I computed the density of states near the Fermi level and work function of 11 films that contain selenium at the LDA level with VASP, and the table below summarizes the values. All calculations used structures that had previously been relaxed with PBE.

```
crystal           crystal structure                     film  DOS within 0.2 eV of the Fermi level (states/eV per atom)  work function (eV)
NiPdTeSe(11-20)                P3m1                    7.9 Å                                                      0.614                 5.0
GaSe(10-10)               NiAs type                   16.3 Å                                                      0.298                 5.1
InSe(110)                 rock salt                    8.4 Å                                                      0.211                 4.6
Ti3Se2O4(001)                     –   9 Å, Se at the surface                                                      0.501                 5.7
TiSe(001)                         –   9 Å, Se at the surface                                                      1.204                 4.3
TaNbSe8(100)                   P422                    6.0 Å                                                      0.459                 4.7
CuSe(10-10)               NiAs type                   10.1 Å                                                      0.770                 5.7
Pd2TeSe(11-20)                P-6m2                    8.1 Å                                                      0.570                 5.2
Sc3TeSe2(110)                     –  12 Å, Te at the surface                                                      0.612                 3.8
Ta4InTe4Se4(001)              F-43m                   16.8 Å                                                      0.467                 4.9
FeHSe2(010)                    Pnnm                    5.9 Å                                                      0.911                 5.1
```

Of the crystals in the table, TiSe(001) has the highest density of states near the Fermi level (1.204 states/eV per atom) and InSe(110) the lowest (0.211 states/eV per atom). Within this set, the work function and the density of states near the Fermi level vary without any evident connection.